This table holds calculated values of the transverse speed of sound, formation energy and maximum zone-centre phonon frequency without LO shift for 20 crystals that contain silicon. All calculations used PET-OMat-S and were run in UPET 0.3.1.

```
crystal,transverse speed of sound (km/s),formation energy (eV/atom),"max. phonon at Γ, no LO shift (cm⁻¹)"
Mg3CdSi2Ge2N8 (P1),4.58,-0.76,874
Si4Ge4SnC (R3m),2.91,0.30,717
ZrV3Si4 (Pm),4.08,-0.49,457
Nb3Ni3Si2GeSn (Pm),2.69,-0.34,455
HfTi7Si8 (Pm),4.28,-0.77,446
WMoSi4 (P2),4.04,-0.36,429
TiTaV2Si4 (Pmm2),2.62,-0.35,425
VW2Si5Ge (I4mm),4.11,-0.30,405
NbW2Si5Ge (Cm),4.06,-0.32,402
CoPd3Si4 (Pm),2.89,-0.51,400
CoPd3Pt2Si3 (Pm),1.98,-0.56,396
Ni2PtIrSi2 (P3m1),2.15,-0.48,390
CoPtSi2 (P4mm),2.60,-0.49,389
Ti3NbSi4Ge4 (C2),4.05,-0.47,384
NiPd2RuSi8 (Cm),1.87,-0.29,374
CoPdSi2 (P4mm),3.02,-0.43,372
NiIr3Si8 (R-3m),2.10,-0.46,371
Pd4Si3Ge (Pm),2.49,-0.50,352
SiGe2Pb (P-4m2),2.06,0.22,331
Mn2CdSi (P4/mmm),1.95,-0.03,330
```

The transverse speed of sound and the maximum zone-centre phonon frequency without LO shift broadly follow each other in this table: where one is higher, the other is mostly higher. Against the tendency, the maximum zone-centre phonon frequency without LO shift of VW2Si5Ge is lower than that of Si4Ge4SnC (405 cm⁻¹ against 717 cm⁻¹), even though VW2Si5Ge has the higher transverse speed of sound (4.11 km/s against 2.91 km/s). Si4Ge4SnC and CoPd3Si4 have nearly the same transverse speed of sound (2.91 km/s and 2.89 km/s), but clearly different maximum zone-centre phonon frequency without LO shift: 717 cm⁻¹ against 400 cm⁻¹. Mg3CdSi2Ge2N8 has the highest transverse speed of sound in the table, 4.58 km/s, and NiPd2RuSi8 the lowest, 1.87 km/s.